For 8 crystals that contain aluminium, I give the effective electron mass and effective hole mass below. These are calculated values, obtained with PBEsol as implemented in GPAW. I used structures that had already been relaxed with LDA. The mean atomic mass is not a calculated result. It follows directly from the formula.

```
crystal     structure  electron mass (mₑ)  hole mass (mₑ)  mean atomic mass (u)
AlGa6InAs8      I-42m               0.043            0.10                  72.5
Al3In3As5P       P3m1               0.061            0.15                  69.2
Al3GaSbAs3         Cm               0.287            0.19                  62.1
ScAl2InAs4       P3m1               0.904            0.30                  64.2
YScAl2N4         P2/m               0.328            0.46                  30.5
AlGaO3            R32               0.326            1.53                  28.9
LuAlO3            R32               0.412            1.62                  50.0
LuAl2GaO6          R3               0.368            1.88                  39.5
```

The effective electron mass and the effective hole mass tend to rise together in this table. Compare ScAl2InAs4 with AlGaO3: ScAl2InAs4 has the larger effective electron mass (0.904 mₑ versus 0.326 mₑ), but an effective hole mass (0.30 mₑ) that is smaller than that of AlGaO3 (1.53 mₑ). For effective electron mass, the range runs from 0.043 mₑ for AlGa6InAs8 up to 0.904 mₑ for ScAl2InAs4. With effective electron masses of 0.328 mₑ and 0.326 mₑ, YScAl2N4 and AlGaO3 are almost alike. Their effective hole masses, 0.46 mₑ and 1.53 mₑ, are not.